Calculated minimum optical phonon frequency and mean nearest-neighbour distance for crystals that contain copper

Values of minimum optical phonon frequency and mean nearest-neighbour distance for 12 crystals that contain copper. They were calculated in SIESTA 5.4.2 with optB88-vdW.

| crystal | min. optical phonon at Γ (cm⁻¹) | mean nearest-neighbour distance (Å) |
|---|---|---|
| CuAg (WC type) | 93.58 | 2.748 |
| LaCu2 (P6/mmm) | 116.15 | 2.712 |
| InCuBr4 (C2/m) | 37.22 | 2.707 |
| Na2CuCl3 (P-3m1) | 21.84 | 2.704 |
| NaCu2 (cubic Laves) | 135.28 | 2.690 |
| CoCuAgSn (Pmmm) | 59.37 | 2.676 |
| InCuCl4 (C2/m) | 10.84 | 2.560 |
| AlCu2Ag (R-3m) | 42.61 | 2.559 |
| CuBr (P4/nmm) | 62.23 | 2.559 |
| GaCuSe2 (I-42d) | 45.06 | 2.465 |
| CuCl (P4/nmm) | 47.29 | 2.430 |
| LiCuO2 (C2/m) | 172.48 | 1.926 |

No clear trend connects minimum optical phonon frequency with mean nearest-neighbour distance for these crystals. The 3 crystals that contain chlorine have a mean minimum optical phonon frequency of 26.66 cm⁻¹. The others have a mean minimum optical phonon frequency of 84.89 cm⁻¹.